Lattice parameter a, maximum zone-centre phonon frequency without LO shift and Fermi velocity of crystals of the CsCl type

Calculated lattice parameter a, maximum zone-centre phonon frequency without LO shift and Fermi velocity are tabulated for 7 crystals of the CsCl type. Calculations were done with PW91 in GPAW 26.7.0.

```
crystal,a (Å),"max. phonon at Γ, no LO shift (cm⁻¹)",mean Fermi velocity (×10⁵ m/s)
LaZn,3.76,113,4.06
YZn,3.57,139,2.98
IrSi,3.01,164,3.30
CoPt,3.02,191,2.52
NiSi,2.84,203,6.96
AlPt,3.09,204,10.20
CoSi,2.80,253,2.55
```

A tendency is seen: as the maximum zone-centre phonon frequency without LO shift rises, the lattice parameter a mostly falls. Compare AlPt (maximum zone-centre phonon frequency without LO shift 204 cm⁻¹, lattice parameter a 3.09 Å) with IrSi (maximum zone-centre phonon frequency without LO shift 164 cm⁻¹, lattice parameter a 3.01 Å). AlPt has the higher maximum zone-centre phonon frequency without LO shift, yet the larger lattice parameter a.

LaZn has the largest lattice parameter a in the table, at 3.76 Å. CoSi has the smallest, at 2.80 Å. A mean lattice parameter a of 2.88 Å is found for the 3 crystals that contain silicon, against 3.36 Å for the rest.